This table lists the lattice parameter a and longitudinal speed of sound of 12 crystals of the Cu3Au type. The values were calculated with PBEsol in VASP.

```
crystal,a (Å),longitudinal speed of sound (km/s)
Mn3Fe,3.44,7.655
ScNi3,3.65,5.996
ScPd3,3.94,5.171
MgZr3,4.42,5.009
CuPd3,3.81,4.904
Cu3Ag,3.71,4.737
MnAu3,4.04,3.420
CaCd3,4.56,3.274
La3Mg,5.02,3.243
Cd3Pb,4.56,2.630
AgPb3,4.74,2.489
LuTl3,4.64,2.456
```

Of all crystals in the table, Mn3Fe has the highest longitudinal speed of sound, at 7.655 km/s. LuTl3 has the lowest longitudinal speed of sound, at 2.456 km/s. Crystals with a larger lattice parameter a tend to have a lower longitudinal speed of sound. This is a general trend and not a strict rule. Comparing ScPd3 and Cu3Ag shows an exception. The lattice parameter a is larger for ScPd3 (3.94 Å) than for Cu3Ag (3.71 Å). The longitudinal speed of sound, however, is higher for ScPd3 (5.171 km/s) than for Cu3Ag (4.737 km/s).